The table lists the maximum zone-centre phonon frequency without LO shift, band gap and mean nearest-neighbour distance of 17 crystals of space group P4/nmm, calculated with rVV10 in the unnamed plane-wave code.

\begin{tabular}{lrrr}
\hline
crystal & max. phonon at Γ, no LO shift (cm⁻¹) & band gap (eV) & mean nearest-neighbour distance (Å) \\
\hline
ZnGeSn2O4 & 535 & 0.9 & 2.1345 \\
FeS & 390 & 0.0 & 2.1832 \\
SnO & 429 & 0.4 & 2.2671 \\
FeTe & 262 & 0.0 & 2.5971 \\
MgSnS2 & 374 & 0.5 & 2.6180 \\
CdPbPF & 278 & 0.6 & 2.6588 \\
TiNbSe & 246 & 0.0 & 2.6934 \\
Cd2SeS & 242 & 0.0 & 2.7512 \\
AgPbSeBr & 166 & 0.0 & 2.7814 \\
GeSnBr4 & 275 & 1.4 & 2.7992 \\
SnPbCl4 & 243 & 1.8 & 2.8078 \\
PbS & 159 & 0.6 & 2.8899 \\
SnPbBr4 & 158 & 1.1 & 2.9812 \\
SrSnBr4 & 176 & 2.3 & 2.9845 \\
Pb2SeS & 177 & 0.4 & 3.0203 \\
BaSnBr4 & 178 & 2.4 & 3.0219 \\
PbSe & 101 & 0.2 & 3.0318 \\
\hline
\end{tabular}

Broadly, maximum zone-centre phonon frequency without LO shift and mean nearest-neighbour distance run opposite, so a higher maximum zone-centre phonon frequency without LO shift usually means a smaller mean nearest-neighbour distance. The trend fails for BaSnBr4 against PbS. With the higher maximum zone-centre phonon frequency without LO shift (178 cm⁻¹ against 159 cm⁻¹), BaSnBr4 has the larger mean nearest-neighbour distance (3.0219 Å against 2.8899 Å). The 7 crystals that contain lead average 183 cm⁻¹ in maximum zone-centre phonon frequency without LO shift, the others 311 cm⁻¹. At the extremes of maximum zone-centre phonon frequency without LO shift stand ZnGeSn2O4 with 535 cm⁻¹ and PbSe with 101 cm⁻¹.